Volume per atom and density in crystals that contain silicon

Here we look at 9 crystals that contain silicon. The table shows their volume per atom and density. We calculated these values with MACE-MPA-0, using MACE 0.3.16.

```
crystal,structure,volume per atom (Å³),density (g/cm³)
Ba2VSiS6,P-3m1,22.55,4.0
Mg2Zn2SiGeO8,Imm2,10.34,4.7
Si3Ge2Sn5,R3m,28.03,4.9
SiPbO4,P2_1,16.02,5.2
Ti2CoSi,F-43m,13.48,5.6
TaSiC2,Pm,12.28,7.9
SiBi12O20,I23,16.50,8.7
W3Si5Ge,C2,13.66,10.3
NiPt3Si4,R3,14.02,11.2
```

Sorting the crystals by volume per atom does not sort them by density. No clear link between the two appears here. Density is the mean atomic mass divided by the volume per atom. Take the mass in u and the volume in Å³. Then multiply by 1.6605 to get g/cm³. Ti2CoSi and W3Si5Ge make an instructive pair. The volume per atom is 13.48 Å³ for Ti2CoSi and 13.66 Å³ for W3Si5Ge. The density, however, is 5.6 g/cm³ for Ti2CoSi and 10.3 g/cm³ for W3Si5Ge. Let us start with the volume per atom. Si3Ge2Sn5 has the largest volume per atom in the table, at 28.03 Å³. Mg2Zn2SiGeO8 has the smallest, at 10.34 Å³.